This file covers 15 films that contain oxygen. Their minimum direct gap, ionisation energy and electron affinity are results of calculations with PBEsol in CP2K 2026.2, not measured values. The geometries used here were obtained from an earlier relaxation with PBE.

| crystal | crystal structure | film | minimum direct gap (eV) | ionisation energy (eV) | electron affinity (eV) |
|---|---|---|---|---|---|
| YAlO3(11-20) | R-3c | 10.6 Å | 3.9 | 6.6 | 2.64 |
| BaSrZrHfO6(100) | I-4 | 5.9 Å | 3.7 | 5.0 | 1.40 |
| HfO2(001) | Pbca | 10.2 Å | 3.7 | 7.3 | 3.61 |
| ZrO2(100) | Pca2_1 | 8.0 Å | 3.6 | 7.3 | 3.64 |
| ZrHfO4(001) | P2_1/c | 5.4 Å | 3.5 | 6.9 | 3.35 |
| MgWO4(010) | P2/c | 17.3 Å | 3.5 | 7.1 | 3.72 |
| MgTi2O5(001) | Cmcm | 5.1 Å | 3.0 | 6.2 | 3.47 |
| Sr2TiSnO6(100) | I4/m | 5.7 Å | 3.0 | 5.5 | 2.56 |
| LaLuO3(11-20) | P3m1 | 3.8 Å | 3.0 | 4.5 | 1.58 |
| HfTiO4(010) | Pc | 15.0 Å | 2.9 | 7.4 | 4.58 |
| HfSnO4(010) | Cmmm | 13.8 Å | 1.5 | 7.4 | 6.00 |
| ZnSnO3(0001) | R-3 | 19.1 Å | 1.5 | 7.0 | 5.60 |
| SiGeO4(010) | Cc | 8.9 Å | 1.3 | 6.9 | 5.65 |
| Cu2O(111) | Pn-3m | 5.0 Å | 0.7 | 5.4 | 4.74 |
| Rb2O(10-11) | R-3m | 14.6 Å | 0.4 | 1.7 | 1.41 |

In general, a higher ionisation energy is accompanied by a larger electron affinity, with some exceptions. ZrHfO4(001) and Cu2O(111) run against the tendency: with an ionisation energy of 6.9 eV against 5.4 eV, ZrHfO4(001) has the higher ionisation energy, whereas its electron affinity, 3.35 eV against 4.74 eV, is smaller. A second departure from the tendency appears in the comparison of HfO2(001) with SiGeO4(010). Here HfO2(001) has the higher ionisation energy (7.3 eV versus 6.9 eV), whereas its electron affinity, 3.61 eV, is smaller than the 5.65 eV computed for SiGeO4(010). Although their ionisation energy is almost equal, 7.3 eV for HfO2(001) and 7.4 eV for HfSnO4(010), the electron affinity differs markedly: 3.61 eV against 6.00 eV.